This brief covers 14 films that contain hafnium. Their mean nearest-neighbour distance and work function were calculated with r2SCAN, run in the unnamed code.

```
crystal           crystal structure                     film  mean nearest-neighbour distance (Å)  work function (eV)
Hf2TlCd(110)                      –   9 Å, Tl at the surface                                3.028               4.010
Hf2GaCd(110)                      –   9 Å, Ga at the surface                                2.958               3.861
HfRh3(111)               Cu3Au type                    4.5 Å                                2.635               4.515
ZrHf2NbSi4(100)                   –  11 Å, Nb at the surface                                2.606               4.023
ScZrHf2Si4(100)                   –  11 Å, Sc at the surface                                2.601               3.546
Hf3Si2(101)                       –   8 Å, Hf at the surface                                2.599               3.752
Hf3CoPd2Ge3(010)               Amm2                   11.8 Å                                2.572               3.645
HfTiSi2Ge2(110)                F222                    8.6 Å                                2.530               4.115
HfC(110)                  rock salt                    4.9 Å                                2.261               3.657
HfTa2Nb2C5(010)                Imm2                    4.5 Å                                2.152               3.114
HfTa3NbC5(100)                    –   9 Å, Hf at the surface                                2.133               3.747
HfTi2CN2(010)                  Imm2                    8.7 Å                                2.087               2.917
HfTi5N6(100)                   C2/m                   12.9 Å                                2.087               2.731
HfNbO4(001)                  I4_1/a                    7.8 Å                                1.959               3.566
```

The work function and the mean nearest-neighbour distance broadly move together: crystals with a larger work function generally have a larger mean nearest-neighbour distance. For HfTa3NbC5(100) and ScZrHf2Si4(100) the order is different: HfTa3NbC5(100) has the larger work function (3.747 eV versus 3.546 eV), while its mean nearest-neighbour distance (2.133 Å) is smaller than that of ScZrHf2Si4(100) (2.601 Å). The largest work function belongs to HfRh3(111) and the smallest work function to HfTi5N6(100).